Consider the following 12 crystals of space group C2/m. Their minimum direct gap, mean nearest-neighbour distance and density were calculated using SIESTA 5.4.2 at the PBEsol level, and the results are given in the table. The mean atomic mass is not a result of the calculations. It follows directly from the chemical formula.

```json
[
  {"crystal": "LaAlAu2O4", "minimum direct gap (eV)": 1.5, "mean nearest-neighbour distance (Å)": 2.0100, "mean atomic mass (u)": 77.98, "density (g/cm³)": 8.713},
  {"crystal": "Pb5Te2Se3", "minimum direct gap (eV)": 0.5, "mean nearest-neighbour distance (Å)": 3.1043, "mean atomic mass (u)": 152.81, "density (g/cm³)": 8.207},
  {"crystal": "LaTaSn2O6", "minimum direct gap (eV)": 1.8, "mean nearest-neighbour distance (Å)": 2.0901, "mean atomic mass (u)": 65.33, "density (g/cm³)": 7.041},
  {"crystal": "Sr2TaInO6", "minimum direct gap (eV)": 3.8, "mean nearest-neighbour distance (Å)": 2.1000, "mean atomic mass (u)": 56.70, "density (g/cm³)": 7.028},
  {"crystal": "Lu2Si2O7", "minimum direct gap (eV)": 4.7, "mean nearest-neighbour distance (Å)": 1.7410, "mean atomic mass (u)": 47.10, "density (g/cm³)": 6.263},
  {"crystal": "TaNbO5", "minimum direct gap (eV)": 1.7, "mean nearest-neighbour distance (Å)": 1.9291, "mean atomic mass (u)": 50.55, "density (g/cm³)": 6.089},
  {"crystal": "Y4SiO8", "minimum direct gap (eV)": 3.5, "mean nearest-neighbour distance (Å)": 2.0255, "mean atomic mass (u)": 39.36, "density (g/cm³)": 4.839},
  {"crystal": "GaInS3", "minimum direct gap (eV)": 0.2, "mean nearest-neighbour distance (Å)": 2.4448, "mean atomic mass (u)": 56.14, "density (g/cm³)": 4.368},
  {"crystal": "NbAlO4", "minimum direct gap (eV)": 3.7, "mean nearest-neighbour distance (Å)": 1.8665, "mean atomic mass (u)": 30.65, "density (g/cm³)": 4.290},
  {"crystal": "Y2Si2O7", "minimum direct gap (eV)": 4.8, "mean nearest-neighbour distance (Å)": 1.7486, "mean atomic mass (u)": 31.45, "density (g/cm³)": 4.048},
  {"crystal": "K4NiPdAs4", "minimum direct gap (eV)": 0.2, "mean nearest-neighbour distance (Å)": 2.7333, "mean atomic mass (u)": 62.12, "density (g/cm³)": 3.969},
  {"crystal": "Si5Ge", "minimum direct gap (eV)": 0.5, "mean nearest-neighbour distance (Å)": 2.3660, "mean atomic mass (u)": 35.51, "density (g/cm³)": 2.848}
]
```

Of all the crystals listed, LaAlAu2O4 has the highest density (8.713 g/cm³) and Si5Ge the lowest (2.848 g/cm³). Crystals with a higher density tend, on the whole, to have a higher mean atomic mass as well. Compare Lu2Si2O7 with K4NiPdAs4: Lu2Si2O7 has the higher density, 6.263 g/cm³ as against 3.969 g/cm³, and yet its mean atomic mass (47.10 u) is lower than that of K4NiPdAs4 (62.12 u). Density is the mean atomic mass divided by the volume per atom. The volume per atom is 25.992 Å³ for K4NiPdAs4 and 12.488 Å³ for Lu2Si2O7, and this more than offsets the heavier atoms of K4NiPdAs4, which is why it is the less dense. A further case runs against the trend. For NbAlO4 the density is 4.290 g/cm³ and for Si5Ge it is 2.848 g/cm³, so NbAlO4 has the higher density. Even so, the mean atomic mass of NbAlO4, 30.65 u, is lower than the 35.51 u of Si5Ge. Although the atoms of Si5Ge are heavier, it is the less dense of the two because they take up more room: 20.705 Å³ per atom against 11.861 Å³ for NbAlO4. Since density is the mean atomic mass divided by the volume per atom, this accounts for the difference entirely.